We now look at 12 point defects in crystals that contain niobium. Their maximum shift of a host atom and defect formation energy, as given below, come from PET-MAD-S 1.6 calculations carried out in UPET 0.3.1.

```
crystal     crystal structure                                      defect  max. shift of a host atom (Å)  defect formation energy (eV)
Nb3Ga                   Pm-3n                Nb vacancy, cell of 31 atoms                           0.16                           2.3
Hf3NbC4                  R-3m  Hf vacancy (site 2 of 2), cell of 31 atoms                           0.08                           9.0
NbWB4                   P-6m2   B vacancy (site 2 of 6), cell of 47 atoms                           0.07                           2.9
Nb3Sn                   Pm-3n         Nb-on-Sn antisite, cell of 32 atoms                           0.04                           1.3
TaNbC                    P3m1                Ta vacancy, cell of 26 atoms                           0.08                           4.7
ZrNbCN                   P3m1            N interstitial, cell of 37 atoms                           0.22                           2.9
Nb2CN                    R-3m                 N vacancy, cell of 27 atoms                           0.06                           1.4
NbSiC2                 P6_3mc   C vacancy (4-fold site), cell of 31 atoms                           0.21                           0.6
Ti2TaNbSi8                 Cm  Si vacancy (site 5 of 6), cell of 23 atoms                           0.25                           0.1
NbGe2                  P6_222         Ge-on-Nb antisite, cell of 27 atoms                           0.32                           2.9
Hf3NbN4                 Pm-3m         Hf-on-Nb antisite, cell of 32 atoms                           0.04                          -1.8
Ta5NbN6                   P-6                 N vacancy, cell of 35 atoms                           0.06                           2.8
```

The maximum shift of a host atom does not follow the defect formation energy in any clear way across this table. We treat the defects as neutral, and we take the pure elements as the reservoir for atoms that are added or removed.